### Crystals that contain iron compared by formation energy and maximum atomic spin moment

Using VASP and PBEsol, I worked out the formation energy and maximum atomic spin moment of 13 crystals that contain iron. The results are gathered in the table. The mean atomic mass is not a result of the calculations. I read it off the formula.

| crystal | structure | formation energy (eV/atom) | mean atomic mass (u) | max. spin moment of an atom (μB) |
|---|---|---|---|---|
| K2FeO4 | Cmcm | -1.454 | 28 | 1.25 |
| Fe6CoNiB8 | C2 | -0.439 | 34 | 1.36 |
| MnFe2CoB2 | Cmm2 | -0.375 | 41 | 1.43 |
| Fe3Ni2Re3 | Amm2 | 0.014 | 105 | 1.60 |
| FeNi2C | Cc | 0.046 | 46 | 1.95 |
| MnFeCo | Cmme | 0.095 | 57 | 2.25 |
| CrFeNiCu | P4mm | 0.132 | 58 | 2.26 |
| FeCu3 | P4/mmm | 0.207 | 62 | 2.68 |
| Fe5Pd | P-3m1 | 0.212 | 64 | 2.71 |
| MnFeCoNi6Pd3 | Pm | -0.020 | 70 | 3.49 |
| BaFeSn2O6 | P4/mmm | -1.497 | 53 | 3.60 |
| RbZr2FeO6 | Amm2 | -2.449 | 42 | 3.89 |
| FeCuP2O7 | C2 | -1.784 | 27 | 3.91 |

FeCuP2O7 has the largest maximum atomic spin moment here (3.91 μB), while K2FeO4 sits at the other end with 1.25 μB. The maximum atomic spin moment tells me little about the formation energy here. The two do not seem to be related in any clear way. On average, the maximum atomic spin moment is 3.16 μB for the 4 crystals that contain oxygen and 2.19 μB for the rest.